Table of band gap, electron affinity and ionisation energy for a set of films that contain cadmium

This report covers 15 films that contain cadmium. Their band gap, electron affinity and ionisation energy were obtained from HSE06@PBE calculations carried out in GPAW and are given in the following table. The structures used here were relaxed beforehand with PBEsol.

```
crystal           crystal structure                     film  band gap (eV)  electron affinity (eV)  ionisation energy (eV)
Cd2SeS(11-20)                   R3m                    4.2 Å           2.84                   3.578                    6.42
MgCdSeS(11-20)                 P3m1                    4.2 Å           3.71                   3.306                    7.01
Zn2CdSe3(10-10)              P6_3mc                    3.5 Å           2.85                   3.304                    6.16
MgCdTe2(11-20)                 P3m1                    4.6 Å           3.33                   2.920                    6.25
ZnCdSe2(11-20)                  R3m                   10.3 Å           2.34                   3.909                    6.25
Na2CdSnTe4(100)               I-42m                    8.2 Å           1.74                   4.232                    5.97
Cd2SnO4(010)                      –  10 Å, Cd at the surface           2.02                   5.114                    7.13
ZnCdTe2(11-20)                  R3m                    8.9 Å           2.36                   3.326                    5.69
ZnCdSeS(11-20)                  R3m                   10.0 Å           2.49                   3.821                    6.31
CdTe(10-10)                wurtzite                    7.9 Å           2.10                   3.591                    5.69
ZnCdHgTe3(100)                 Imm2                    6.7 Å           1.87                   3.581                    5.46
ZnCd3HgTe5(010)                  Cm                    4.5 Å           2.57                   3.122                    5.69
MgZn2CdS4(11-20)               P3m1                    5.9 Å           3.62                   3.236                    6.85
ZnCd2Te3(010)                  Imm2                   20.2 Å           1.90                   3.654                    5.56
In2CdSe4(101)                 I-42m                    5.2 Å           2.16                   4.590                    6.75
```

The largest electron affinity in the table belongs to Cd2SnO4(010) (5.114 eV), the smallest to MgCdTe2(11-20) (2.920 eV). On the whole, band gap and electron affinity move in opposite directions across the table, although individual crystals depart from this.

This does not hold for ZnCdSe2(11-20) and ZnCdHgTe3(100). The band gap is 2.34 eV for ZnCdSe2(11-20) and 1.87 eV for ZnCdHgTe3(100), while the electron affinity is 3.909 eV and 3.581 eV, so the electron affinity of ZnCdSe2(11-20) is larger. A distinction can be drawn between the 3 crystals that contain magnesium, with a mean electron affinity of 3.154 eV, and the rest, with 3.818 eV.